### Computed shear modulus, Poisson's ratio, transverse speed of sound and bulk modulus for crystals of two elements

We calculated the shear modulus, Poisson's ratio, transverse speed of sound and bulk modulus of 9 crystals of two elements with non-SCC DFTB, using DFTB+, and collected the results in the table below.

| crystal | structure | shear modulus (GPa) | Poisson's ratio | transverse speed of sound (km/s) | bulk modulus (GPa) |
|---|---|---|---|---|---|
| SiO2 | P3_221 | 34.84 | 0.02 | 3.59 | 24.36 |
| SiO2 | P3_121 | 35.34 | 0.02 | 3.61 | 24.63 |
| Si3N4 | P6_3/m | 106.28 | 0.35 | 5.78 | 315.25 |
| Si3N4 | I-43d | 148.14 | 0.31 | 6.51 | 346.41 |
| SiC | zinc blende | 186.07 | 0.14 | 7.67 | 198.84 |
| SiC | P6_3mc | 186.44 | 0.14 | 7.69 | 197.45 |
| SiC | R3m | 186.47 | 0.14 | 7.68 | 197.07 |
| SiC | wurtzite | 186.87 | 0.14 | 7.70 | 194.69 |
| SiO2 | rutile | 265.66 | 0.27 | 7.73 | 484.80 |

The transverse speed of sound mostly goes up with the shear modulus. SiC (R3m) and SiC (P6_3mc) run the other way. The shear modulus of SiC (R3m), at 186.47 GPa, is higher than the 186.44 GPa of SiC (P6_3mc), yet the transverse speed of sound of SiC (R3m) is lower, at 7.68 km/s against 7.69 km/s. Of all entries, SiO2 (rutile) has the highest transverse speed of sound (7.73 km/s) and SiO2 (P3_221) the lowest transverse speed of sound (3.59 km/s).